## Energy above the bulk and minimum direct gap for a set of sheets that contain sulfur

We start with a table of 10 sheets that contain sulfur. Its columns show the energy above the bulk and minimum direct gap, each calculated with GPAW 26.7.0 at the PBE+D3(BJ) level.

```
crystal                form  energy above the bulk (J/m²)  minimum direct gap (eV)
BeSnS2             4 layers                         0.462                    2.108
Pd3P2S8        single layer                         0.435                    1.823
ZrS2               5 layers                         0.434                    1.523
HfPt2S6        single layer                         0.374                    1.520
TaReS4             3 layers                         0.572                    1.371
Zr3HfS8            2 layers                         0.445                    1.018
Pt3SeS5            2 layers                         0.629                    0.714
AlGa2In3Se3S3      3 layers                         0.330                    0.639
Hf4TiS10           2 layers                         0.436                    0.608
ZrPtSe2S2          2 layers                         0.538                    0.458
```

The highest energy above the bulk in this table is that of Pt3SeS5, 0.629 J/m², while the lowest is that of AlGa2In3Se3S3, 0.330 J/m². Sorting the table by minimum direct gap does not put the energy above the bulk into any recognisable order.